Computed minimum direct gap, energy above the bulk and layer spacing of sheets that contain iodine

For 10 sheets that contain iodine, minimum direct gap, energy above the bulk and layer spacing were calculated with rev-vdW-DF2 in VASP and are given in the table.

| crystal | form | minimum direct gap (eV) | energy above the bulk (J/m²) | layer spacing (Å) |
|---|---|---|---|---|
| GeI2 | 2 layers | 2.22 | 0.2 | 6.923 |
| GeIBr | 3 layers | 1.78 | 0.2 | 6.618 |
| CaSnI2F2 | 2 layers | 1.72 | 0.3 | 9.090 |
| CdSnI3Br | 2 layers | 2.08 | 0.2 | 6.862 |
| La2GeI2 | 3 layers | 0.37 | 0.2 | 10.775 |
| Ag2IBr | 3 layers | 0.84 | 0.2 | 7.068 |
| LuTlPI | 2 layers | 1.91 | 0.3 | 8.593 |
| TlI | 3 layers | 2.19 | 0.3 | 6.459 |
| TlAuI4 | 2 layers | 0.40 | 0.2 | 6.470 |
| Tl2ICl | 3 layers | 1.41 | 0.3 | 6.230 |

The minimum direct gap and the layer spacing did not follow each other in any clear way here. The largest minimum direct gap was found for GeI2, at 2.22 eV. The smallest minimum direct gap was that of La2GeI2, at 0.37 eV.